We calculate the band gap and mean nearest-neighbour distance of 8 crystals that contain selenium with HSE12, using the unnamed plane-wave code, and collect the results in the table below. We take the mean atomic mass from the formula, not from the calculations.

```
crystal	band gap (eV)	mean nearest-neighbour distance (Å)	mean atomic mass (u)
TeSe3 (R-3c)	0.000	2.8001	91.13
Cu3AsSe2S2 (Cmm2)	0.000	2.2932	60.95
Cu3AsSe3S (R3m)	0.000	2.3126	66.82
Cu3AsSe4 (P-43m)	0.000	2.3979	72.68
CuAgHgSnSe4 (I-4)	0.674	2.5133	100.83
Cu2HgSnSe4 (I-42m)	0.713	2.4888	95.28
PbSe (rock salt)	0.930	3.0835	143.09
Y2Se3 (P-3m1)	2.034	2.8311	82.95
```

The mean nearest-neighbour distance ranges from 2.2932 Å for Cu3AsSe2S2 to 3.0835 Å for PbSe. The table shows a tendency for mean nearest-neighbour distance and mean atomic mass to rise together. The tendency does not hold for Y2Se3 and CuAgHgSnSe4. With 2.8311 Å against 2.5133 Å, Y2Se3 has the larger mean nearest-neighbour distance, yet its mean atomic mass (82.95 u) is lower than that of CuAgHgSnSe4 (100.83 u).